# Point defects in crystals that contain gallium: calculated maximum shift of a host atom and defect formation energy

The following table contains calculated maximum shift of a host atom and defect formation energy for 16 point defects in crystals that contain gallium. All calculations used SevenNet-l3i5 and were run in SevenNet 0.13.0.

| crystal | crystal structure | defect | max. shift of a host atom (Å) | defect formation energy (eV) |
|---|---|---|---|---|
| Al2GaInO6 | Cm | F interstitial, cell of 31 atoms | 0.74 | -0.407 |
| Ga6SbAs5 | Cm | As vacancy (site 1 of 5), cell of 23 atoms | 0.63 | 2.489 |
| ScGaN2 | Imma | N vacancy (next to 3 Ga and 3 Sc), cell of 31 atoms | 0.38 | 2.187 |
| AlGa3O6 | Cm | O vacancy (site 3 of 6), cell of 39 atoms | 0.35 | 5.148 |
| Ga3Sb2As | Imm2 | H interstitial, cell of 31 atoms | 0.34 | 0.699 |
| GaAlN2 | P3m1 | Al vacancy, +0.5% biaxial strain in the (0001) plane, cell of 35 atoms | 0.24 | 9.417 |
| Al2Ga2SiO8 | C2/m | Al vacancy, cell of 25 atoms | 0.23 | 12.032 |
| AlGa2N3 | P6_3mc | F interstitial, cell of 37 atoms | 0.17 | -0.003 |
| MgGa4CdO8 | F-43m | O vacancy (next to 3 Ga and 1 Mg), cell of 27 atoms | 0.17 | 5.943 |
| Al2GaIn2Sb5 | R3m | In-on-Al antisite (site 1 of 2), cell of 30 atoms | 0.14 | 0.091 |
| AlGa2AsP2 | P3m1 | P-on-Al antisite, cell of 24 atoms | 0.12 | 1.974 |
| GaInAs2 | R3m | As-on-In antisite, cell of 28 atoms | 0.11 | 0.859 |
| Al3Ga4As7 | Cm | Al-on-As antisite (site 3 of 7), cell of 42 atoms | 0.09 | 2.359 |
| Al3GaB2N6 | Cm | Ga-on-Al antisite (site 1 of 3), cell of 36 atoms | 0.06 | 1.858 |
| MgGa2O4 | Imma | Ga-on-Mg antisite, cell of 28 atoms | 0.05 | 3.083 |
| AlGa2As3 | P3m1 | Al-on-Ga antisite (site 2 of 2), cell of 24 atoms | 0.01 | -0.317 |

The defect formation energy and the maximum shift of a host atom do not appear to be correlated in any obvious way for these crystals.